Table of formation energy, band gap and lattice parameter c for crystals of space group R-3m that contain sulfur

For 8 crystals of space group R-3m that contain sulfur, the formation energy, band gap and lattice parameter c were calculated with TPSS in VASP and are given in the table.

| crystal | formation energy (eV/atom) | band gap (eV) | c (Å) |
|---|---|---|---|
| KYS2 | -1.990 | 2.478 | 22.13 |
| KBiS2 | -0.849 | 1.550 | 22.40 |
| KSbS2 | -0.717 | 1.030 | 22.31 |
| CdPbS2 | -0.551 | 1.043 | 19.80 |
| Cd2SeS | -0.520 | 0.000 | 19.42 |
| RbIrS2 | -0.329 | 0.000 | 25.25 |
| CsIrS2 | -0.294 | 0.000 | 25.85 |
| Ni2SeS | -0.151 | 0.000 | 16.62 |

Crystals with a larger band gap tend to have a lower formation energy. Compared with KSbS2, CdPbS2 goes against the tendency. Its band gap is larger (1.043 eV against 1.030 eV), but its formation energy is higher (-0.551 eV/atom against -0.717 eV/atom). The 3 crystals that contain potassium have a mean band gap of 1.686 eV. The others have a mean band gap of 0.209 eV.